## Results for crystals that contain selenium: volume per atom and density

Calculations with PBEsol in VASP yield the volume per atom and density for 8 crystals that contain selenium. These values make up the table. Unlike the other columns, the mean atomic mass requires no calculation beyond the formula.

| crystal | volume per atom (Å³) | mean atomic mass (u) | density (g/cm³) |
|---|---|---|---|
| TiSe (NiAs type) | 16.53 | 63.4 | 6.4 |
| VSe2 (CdI2 type) | 19.11 | 69.6 | 6.0 |
| WSe2 (CdI2 type) | 20.91 | 113.9 | 9.0 |
| SnSe2 (R3m) | 24.00 | 92.2 | 6.4 |
| MgSe (P6_3mc) | 26.16 | 51.6 | 3.3 |
| HfTeSe (P3m1) | 26.84 | 128.4 | 7.9 |
| MgTl2Se2 (I4/mmm) | 27.33 | 118.2 | 7.2 |
| Pb2Se (Pn-3m) | 43.82 | 164.5 | 6.2 |

Among these crystals, Pb2Se reaches the largest volume per atom. The crystal with the smallest volume per atom is TiSe. The volume per atom broadly follows the mean atomic mass. The tendency does not hold for VSe2 and MgSe. Although the mean atomic mass is higher for VSe2, at 69.6 u compared with 51.6 u, its volume per atom of 19.11 Å³ is smaller than the 26.16 Å³ of MgSe.